The table lists the volume per atom and density of 12 crystals of two elements, calculated with PBE in the unnamed plane-wave code. Unlike the other columns, the mean atomic mass comes from the formula alone and was not calculated.

```
crystal    structure  mean atomic mass (u)  volume per atom (Å³)  density (g/cm³)
Ge4N3            I-4                    48                  16.3             4.84
KGa2            Immm                    60                  26.3             3.76
CdO         wurtzite                    64                  16.9             6.30
Sr2Ca         P4/mmm                    72                  53.0             2.25
Ge5As          F-43m                    73                  34.1             3.56
GdO      zinc blende                    87                  19.6             7.34
Y2Zr     cubic Laves                    90                  29.2             5.11
InAs          P4_322                    95                  24.0             6.56
Ru3Mo2          R-3m                    99                  14.8            11.07
Ta4H3          I-43d                   104                  11.5            15.01
CsRh3     Cu3Au type                   110                  18.1            10.11
BiSe       rock salt                   144                  29.3             8.16
```

The density mostly runs against the volume per atom: crystals with a larger volume per atom generally show a lower density. Not every pair follows the tendency. BiSe has the larger volume per atom (29.3 Å³, compared with 16.3 Å³ for Ge4N3), yet its density is higher (8.16 g/cm³, compared with 4.84 g/cm³).

With a mean atomic mass of 144 u, the atoms of BiSe are heavier than those of Ge4N3 at 48 u. This is why BiSe is the denser of the two even though each of its atoms has more room. With 53.0 Å³, the volume per atom of Sr2Ca is the largest in the table. The volume per atom of Ta4H3, 11.5 Å³, is the smallest.

The densities are slightly too low as a rule, since PBE usually gives volumes slightly larger than measured.